Table of minimum optical phonon frequency, transverse speed of sound and volume per atom for crystals of four elements

This entry recorded the minimum optical phonon frequency, transverse speed of sound and volume per atom of 15 crystals of four elements. All values were calculated at the PBE level with GPAW.

\begin{tabular}{lrrr}
\hline
crystal & min. optical phonon at Γ (cm⁻¹) & transverse speed of sound (km/s) & volume per atom (Å³) \\
\hline
ScTaPd2Sn2 (R3m) & 81 & 2.441 & 20.9 \\
WMoSi2Ge2 (P4mm) & 133 & 4.138 & 14.5 \\
Na2YTe2F (Cmmm) & 31 & 2.207 & 28.9 \\
Si2GeSnO8 (P2/m) & 149 & 5.053 & 9.6 \\
BaCaZr2O6 (Pmm2) & 86 & 3.478 & 14.8 \\
CaCdSeS (Pmm2) & 51 & 1.536 & 30.5 \\
ZnSnAsP (Cc) & 69 & 2.669 & 24.6 \\
Zn2CdSe2S (Cm) & 52 & 2.189 & 24.1 \\
Al4SbAsP2 (Cm) & 67 & 3.496 & 23.7 \\
LaTiBiO6 (P312) & 70 & 2.696 & 14.7 \\
MgCdSn2O6 (R3) & 110 & 3.006 & 12.5 \\
In2CdTe2Se2 (C2) & 47 & 1.571 & 33.6 \\
SrTi2SnO6 (P4/mmm) & -169 & 4.226 & 12.3 \\
ZnRhIrGe (F-43m) & 142 & 1.857 & 14.1 \\
NaSrIn3P4 (P-43m) & 62 & 1.867 & 28.3 \\
\hline
\end{tabular}

No crystal in the table exceeded Si2GeSnO8 in transverse speed of sound, which came to 5.053 km/s, and none fell below CaCdSeS, at 1.536 km/s. The table showed a tendency for crystals of larger volume per atom to have a lower transverse speed of sound. Not every crystal followed this tendency. ZnSnAsP, with a volume per atom of 24.6 Å³, had a larger volume per atom than ZnRhIrGe (14.1 Å³), yet its transverse speed of sound of 2.669 km/s was higher than the 1.857 km/s of ZnRhIrGe. For the 3 crystals that contain selenium, the mean transverse speed of sound came to 1.765 km/s. The remaining crystals averaged 3.095 km/s. PBE usually gives volumes slightly larger than measured ones, so the densities here were expected to be slightly too low. Negative numbers in the phonon table denoted imaginary frequencies. Their presence meant that the structure was not stable in this form.